**Crystals that contain antimony: Young's modulus and transverse speed of sound**

Below are 12 crystals that contain antimony with their Young's modulus and transverse speed of sound. All values come from MACE-MPA-0 calculations run in MACE.

| crystal | structure | Young's modulus (GPa) | transverse speed of sound (km/s) |
|---|---|---|---|
| TaNb3Sb2As2 | Cm | 208.0 | 3.0 |
| Ta4Fe4BiSb3 | P-43m | 175.7 | 2.3 |
| NiSbO3 | R3 | 152.9 | 3.0 |
| NbGa2SbO8 | Cm | 148.4 | 3.3 |
| TiOsSb | P31m | 104.2 | 1.9 |
| PdPt3BiSb7 | R3 | 102.9 | 2.0 |
| Sc5NiSb3 | P6_3/mcm | 95.7 | 2.6 |
| La4BiSbO4 | P4/mmm | 79.0 | 2.1 |
| Ga3SbAsP | P3m1 | 77.5 | 2.5 |
| Na2BiSbO4 | C2 | 56.0 | 2.0 |
| CsSbH2O4 | P2_1 | 19.4 | 1.4 |
| Bi2Sb2Te3Se3 | Pm | 18.4 | 1.0 |

Of all entries, NbGa2SbO8 reaches the highest transverse speed of sound with 3.3 km/s, while Bi2Sb2Te3Se3 stays at 1.0 km/s, the lowest value listed. The transverse speed of sound and the Young's modulus tend to rise together: where the transverse speed of sound is higher, the Young's modulus is usually higher. Compare Ga3SbAsP and TiOsSb: the transverse speed of sound of Ga3SbAsP is higher (2.5 km/s against 1.9 km/s), while its Young's modulus of 77.5 GPa is lower than the 104.2 GPa of TiOsSb. A further case is NbGa2SbO8 against Ta4Fe4BiSb3: transverse speed of sound of 3.3 km/s for NbGa2SbO8 and 2.3 km/s for Ta4Fe4BiSb3, so NbGa2SbO8 has the higher transverse speed of sound, whereas the Young's modulus of NbGa2SbO8 is lower (148.4 GPa against 175.7 GPa). The 5 crystals that contain bismuth have a mean transverse speed of sound of 1.9 km/s, the others one of 2.5 km/s.